### Table of density, density of states near the Fermi level, Fermi velocity and lattice parameter a for crystals of the CdI2 type that contain tellurium

The density, density of states near the Fermi level, Fermi velocity and lattice parameter a shown here for 6 crystals of the CdI2 type that contain tellurium come from PBEsol calculations run in the unnamed plane-wave code.

```
crystal,density (g/cm³),DOS within 0.2 eV of the Fermi level (states/eV per atom),mean Fermi velocity (×10⁵ m/s),a (Å)
VTe2,7.153,0.74,3.2,3.5563
NbTe2,7.554,0.66,4.5,3.6295
TiTe2,6.601,0.48,4.6,3.6956
RhTe2,8.487,0.53,6.5,3.9074
PtTe2,10.290,0.42,5.8,4.0461
AsTe2,6.762,0.62,9.9,4.1488
```

- On the whole, a larger lattice parameter a goes along with a higher Fermi velocity in this table.
- Compare PtTe2 with RhTe2. Although the lattice parameter a of PtTe2 is larger (4.0461 Å against 3.9074 Å), its Fermi velocity is lower, at 5.8 ×10⁵ m/s against 6.5 ×10⁵ m/s.
- At 9.9 ×10⁵ m/s, the Fermi velocity of AsTe2 is the highest Fermi velocity here. The lowest Fermi velocity is that of VTe2, at 3.2 ×10⁵ m/s.